Calculated surface energy and mean nearest-neighbour distance of films with (100) faces

Below are 12 films with (100) faces with their surface energy and mean nearest-neighbour distance. All values are calculated, with SevenNet-0 in SevenNet 0.13.0.

```
crystal       crystal structure    film  surface energy (J/m²)  mean nearest-neighbour distance (Å)
HfNbO4(100)             P-42_1m   4.8 Å                   0.90                               1.9304
NbGaO4(100)               I-4m2   7.6 Å                   0.45                               1.9100
TiSiGe(100)                Fdd2   6.2 Å                   1.33                               2.5409
Ca2CuO3(100)               Immm   4.8 Å                   1.50                               2.0136
TiSnO4(100)               I-4m2   5.7 Å                   0.61                               1.9411
ReGe2(100)                 C2/m  16.0 Å                   1.19                               2.5592
ZrTiO4(100)              Pmn2_1   7.8 Å                   0.43                               1.8682
TaW(100)                   Cmmm   4.9 Å                   3.45                               2.6849
NiPdGe2(100)             Pmn2_1   7.0 Å                   0.86                               2.3954
FeCoNi(100)                I4mm   5.0 Å                   2.00                               2.4065
Nb2AsP(100)                Imm2   5.0 Å                   1.94                               2.5173
Fe2B(100)                I4/mcm   7.5 Å                   3.10                               2.1156
```

As a rule, the surface energy and the mean nearest-neighbour distance rise together in this table, though not in every case. One deviation concerns Fe2B(100) and ReGe2(100): with 3.10 J/m² against 1.19 J/m², Fe2B(100) has the higher surface energy, yet its mean nearest-neighbour distance, 2.1156 Å, is smaller than the 2.5592 Å of ReGe2(100).

Averaged over the 5 crystals that contain oxygen, the surface energy is 0.78 J/m². For the rest it is 1.98 J/m². The surface energy of TaW(100), 3.45 J/m², is the highest in the table, and that of ZrTiO4(100), 0.43 J/m², is the lowest.